### A comparison of crystals of space group Cmm2 by formation energy, transverse speed of sound and Young's modulus

I used UPET 0.3.1 with PET-MAD-S 1.6 to calculate the formation energy, transverse speed of sound and Young's modulus for 15 crystals of space group Cmm2. The table gives the values I obtained.

| crystal | formation energy (eV/atom) | transverse speed of sound (km/s) | Young's modulus (GPa) |
|---|---|---|---|
| Si21Ge2Sn | 0.144 | 3.958 | 106.5 |
| Si21GeSn2 | 0.163 | 3.780 | 100.8 |
| Si3Ge2PbC2 | 0.461 | 2.946 | 124.7 |
| Al3GaSb2As2 | -0.378 | 2.768 | 83.7 |
| NbWMo2 | -0.026 | 2.720 | 226.8 |
| YScAg2S4 | -1.511 | 2.719 | 91.4 |
| HfSi3Ge2C2 | 0.139 | 2.629 | 104.3 |
| Nb2WMo | -0.031 | 2.377 | 169.5 |
| MgZn2CdSe2S2 | -1.044 | 2.328 | 62.7 |
| GaIn3Sb2P2 | -0.250 | 2.252 | 68.4 |
| ZnCd3Te2S2 | -0.680 | 1.822 | 47.0 |
| ZnCd3Te2Se2 | -0.666 | 1.740 | 45.1 |
| TaCu3As2I2 | -0.151 | 1.703 | 45.4 |
| Ta2Si2Ge3C | 0.266 | 1.352 | 42.3 |
| Cs4Au4I7Br5 | -1.062 | 1.087 | 17.4 |

Crystals with a higher transverse speed of sound mostly have a higher Young's modulus as well, though this is a tendency and not a strict rule. I noticed at least one case that does not fit. With 3.780 km/s, the transverse speed of sound of Si21GeSn2 is higher than the 2.377 km/s of Nb2WMo, but the Young's modulus of Si21GeSn2 is lower, at 100.8 GPa against 169.5 GPa. Si21Ge2Sn is another exception: its transverse speed of sound is higher than that of NbWMo2 (3.958 km/s against 2.720 km/s), but its Young's modulus is lower (106.5 GPa against 226.8 GPa). I found the highest transverse speed of sound for Si21Ge2Sn, at 3.958 km/s, while the lowest belongs to Cs4Au4I7Br5, at 1.087 km/s.